Computed minimum optical phonon frequency, density and formation energy for crystals of space group P4/nmm that contain silicon

In a series of UPET calculations with PET-OMat-S, the minimum optical phonon frequency, density and formation energy were determined for 10 crystals of space group P4/nmm that contain silicon, and the table summarizes the outcome.

```
crystal  min. optical phonon at Γ (cm⁻¹)  density (g/cm³)  formation energy (eV/atom)
HfSiSe                             88.33              8.6                      −0.990
LiZrSiP                           121.00              4.1                      −0.866
GdNiSi                             99.29              7.5                      −0.763
HfTiSi                             98.39              8.2                      −0.719
ScTiSi                            153.76              3.7                      −0.687
PtSi                               91.56             12.4                      −0.594
YReSi                            −112.60              8.8                      −0.497
TiVSi                             116.89              4.9                      −0.404
MoSiGe                            147.19              7.5                      −0.297
NbSiBi                             86.18              9.2                      −0.179
```

Within the table, PtSi has the highest density, at 12.4 g/cm³, while ScTiSi has the lowest, at 3.7 g/cm³. On the whole, the minimum optical phonon frequency is lower where the density is higher, even if not every pair of crystals follows this pattern. Not all crystals follow the trend, as PtSi and YReSi show. The density is higher for PtSi (12.4 g/cm³ versus 8.8 g/cm³), but the minimum optical phonon frequency of PtSi, 91.56 cm⁻¹, is higher than that of YReSi, −112.60 cm⁻¹. In the table of phonon frequencies that follows, a negative entry stands for an imaginary frequency. Where such a value occurs, the structure is not stable in the form in which it was computed.